A look at band gaps in crystals of space group R3m that contain oxygen

For 11 crystals of space group R3m that contain oxygen, we calculated the band gaps with r2SCAN+rVV10, using VASP 6.6.1, and gathered the results in the table. These calculations start from structures that had already been relaxed with another method, r2SCAN. The mean atomic mass is not a calculated result. It follows directly from each crystal's formula.

| crystal | mean atomic mass (u) | band gap (eV) |
|---|---|---|
| NaCNO | 16 | 4.898 |
| KClO3 | 25 | 5.572 |
| Mg4Zn3O7 | 29 | 3.011 |
| K2BrClO6 | 29 | 4.768 |
| KBrO3 | 33 | 4.045 |
| NbVCO | 43 | 0.000 |
| CsClO3 | 43 | 5.826 |
| FeSbO3 | 45 | 1.741 |
| WSiSn2O8 | 48 | 2.237 |
| SrZrO2 | 53 | 0.514 |
| TiNbPb2O6 | 65 | 0.000 |

There is a clear tendency here for a larger band gap to come with a lower mean atomic mass. CsClO3 and Mg4Zn3O7 go against this trend. CsClO3 has the larger band gap (5.826 eV against 3.011 eV), yet its mean atomic mass is higher, at 43 u against 29 u.